### Lattice parameter a, Debye temperature, Poisson's ratio and Young's modulus for a set of crystals of space group P-4m2

Each row is one of 10 crystals of space group P-4m2. The columns give the lattice parameter a, Debye temperature, Poisson's ratio and Young's modulus. These were calculated in LAMMPS 22 Jul 2025 with EAM.

| crystal | a (Å) | elastic Debye temperature (K) | Poisson's ratio | Young's modulus (GPa) |
|---|---|---|---|---|
| TaW7 | 5.1356 | 340.86 | 0.2917 | 323.5 |
| TaPt2W5 | 5.1296 | 327.29 | 0.3114 | 306.2 |
| AlPtMo6 | 5.0642 | 418.44 | 0.3056 | 270.0 |
| FePd3Pt4 | 3.8695 | 282.67 | 0.3774 | 192.4 |
| Co2Ni3Cu3 | 3.5635 | 421.66 | 0.3027 | 187.8 |
| FeCo3Pt4 | 3.7827 | 282.82 | 0.3696 | 174.5 |
| Ta5Pt2W | 5.2012 | 247.01 | 0.3542 | 173.2 |
| Fe2Ni3Pt3 | 3.6592 | 275.64 | 0.3754 | 145.9 |
| TiFeNi3Pt3 | 3.8264 | 279.25 | 0.3747 | 145.4 |
| Fe2Ni3Au3 | 3.7592 | 233.16 | 0.3760 | 101.8 |

Crystals with a higher Young's modulus mostly have a higher Debye temperature. TaPt2W5 is an exception. Its Young's modulus is higher than that of Co2Ni3Cu3 (306.2 GPa against 187.8 GPa). But its Debye temperature is lower: 327.29 K against 421.66 K. The Young's modulus ranges from 101.8 GPa for Fe2Ni3Au3 to 323.5 GPa for TaW7. The 5 crystals that contain iron have a mean Young's modulus of 152.0 GPa. The others have a mean of 252.1 GPa.